The table below lists the maximum shift of a host atom and outward shift of the neighbours of 12 indium vacancies in crystals that contain arsenic, calculated with PBE in VASP 6.6.1.

```
crystal	crystal structure	defect	max. shift of a host atom (Å)	mean outward shift of neighbours (Å)
In5Sb3As2	R3m	In vacancy (site 4 of 5), cell of 29 atoms	0.55	-0.49
In4Sb2AsP	Pm	In vacancy (next to 1 P and 3 Sb), cell of 31 atoms	0.73	-0.43
AlInSbAs	Pmm2	In vacancy, cell of 31 atoms	0.54	-0.36
Ga2In3As4P	R3m	In vacancy (next to 3 As and 1 P), cell of 29 atoms	0.41	-0.35
GaIn4As2P3	Cm	In vacancy (next to 3 As and 1 P), cell of 29 atoms	0.37	-0.33
Ga3In3AsP5	P3m1	In vacancy (next to 4 P), cell of 35 atoms	0.36	-0.33
GaInSbAs	P3m1	In vacancy, cell of 35 atoms	0.38	-0.32
GaIn3As4	P-43m	In vacancy, cell of 31 atoms	0.33	-0.31
In3AsP2	P3m1	In vacancy (next to 3 As and 1 P), cell of 23 atoms	0.30	-0.28
AlIn2As3	Imm2	In vacancy, cell of 29 atoms	0.36	-0.25
Al2In2AsP3	R3m	In vacancy (next to 4 P), cell of 31 atoms	0.21	-0.13
InPd5As	P4/mmm	In vacancy, cell of 27 atoms	0.05	-0.02
```

By and large, outward shift of the neighbours decreases as maximum shift of a host atom increases across these crystals. Against the tendency, the In vacancy in GaInSbAs shows a larger maximum shift of a host atom than the In vacancy in Ga3In3AsP5 (0.38 Å vs. 0.36 Å), while its outward shift of the neighbours is larger (-0.32 Å vs. -0.33 Å). Outward shift of the neighbours ranges from -0.49 Å for the In vacancy in In5Sb3As2 up to -0.02 Å for the In vacancy in InPd5As.